# Computed minimum direct gaps for crystals that contain phosphorus

The entries in the table are the minimum direct gaps of 11 crystals that contain phosphorus, computed with PBE0 in VASP. Before these calculations, the structures were relaxed with a different method, PBEsol. The column with the mean atomic mass is taken from the formula of each crystal rather than computed.

```
crystal,structure,mean atomic mass (u),minimum direct gap (eV)
Li3P,Fm-3m,12.9,5.1
AlPO4,I-4,20.3,8.3
AlBPN,P3m1,20.7,2.9
AlPS4,I-4,31.0,4.4
LiZnPS4,I-4,33.1,5.0
GaBP2,P-4m2,35.6,2.1
LiCdPS4,I-4,39.8,5.0
PdP2,C2/c,56.1,2.0
AlInAsP,R3m,61.9,2.2
AlPSe4,I-4,62.3,3.2
Ga2SbP,P-4m2,73.0,1.6
```

There is a general tendency in the table for the mean atomic mass to be lower when the minimum direct gap is larger. The trend does not hold for LiCdPS4 and AlBPN. With 5.0 eV, LiCdPS4 has the larger minimum direct gap (against 2.9 eV for AlBPN), but its mean atomic mass is higher: 39.8 u against 20.7 u. The largest minimum direct gap in the table belongs to AlPO4 (8.3 eV), the smallest to Ga2SbP (1.6 eV). The series AlPO4 8.3 eV, AlPS4 4.4 eV, AlPSe4 3.2 eV replaces a single element by the next one down its group, and each step lowers the minimum direct gap. With 5.1 eV and 5.0 eV, Li3P and LiCdPS4 are close in minimum direct gap, yet their mean atomic mass is 12.9 u and 39.8 u respectively.